Below are the transverse speed of sound, shear modulus and bulk modulus of 14 crystals that contain silicon, each calculated with PET-MAD-S 1.6 using UPET.

| crystal | structure | transverse speed of sound (km/s) | shear modulus (GPa) | bulk modulus (GPa) |
|---|---|---|---|---|
| Na3SiH7 | P4/mbm | 3.000 | 13.6 | 27.2 |
| Ba3SrSi8 | R32 | 2.789 | 31.4 | 53.8 |
| ZrPd3Si3Ge | Pm | 2.290 | 39.0 | 125.3 |
| ZrHfSi2 | P4/mmm | 2.494 | 44.0 | 124.2 |
| Si11Pb | Cm | 3.817 | 48.3 | 78.1 |
| Mg8Si3Ge | Pm-3m | 4.607 | 48.6 | 59.8 |
| Zr10AlGaSi6 | P-31m | 3.594 | 75.7 | 119.6 |
| ZrTi3Si3Ge | Pm | 4.014 | 82.6 | 132.3 |
| Hf2TaSi3C6 | P3m1 | 3.434 | 88.6 | 185.5 |
| Zr3Hf5Si8 | Pm | 3.277 | 90.1 | 135.6 |
| Si4GeSnPbC5 | Pm | 4.082 | 94.1 | 144.0 |
| PtIrSi2 | P2_1/m | 2.774 | 96.2 | 175.0 |
| ZnSiN2 | R3m | 4.516 | 98.3 | 185.8 |
| TiTaSi2Ge2 | F222 | 3.663 | 106.6 | 141.1 |

The bulk modulus is highest for ZnSiN2 and lowest for Na3SiH7, at 185.8 GPa and 27.2 GPa respectively. As a rule, the shear modulus is higher where the bulk modulus is higher, with some exceptions. Compare ZrPd3Si3Ge with Mg8Si3Ge: ZrPd3Si3Ge has the higher bulk modulus (125.3 GPa versus 59.8 GPa), but a shear modulus (39.0 GPa) that is lower than that of Mg8Si3Ge (48.6 GPa). I find another exception in Hf2TaSi3C6 and TiTaSi2Ge2: Hf2TaSi3C6 has the higher bulk modulus of the two (185.5 GPa versus 141.1 GPa) and still shows a lower shear modulus (88.6 GPa versus 106.6 GPa).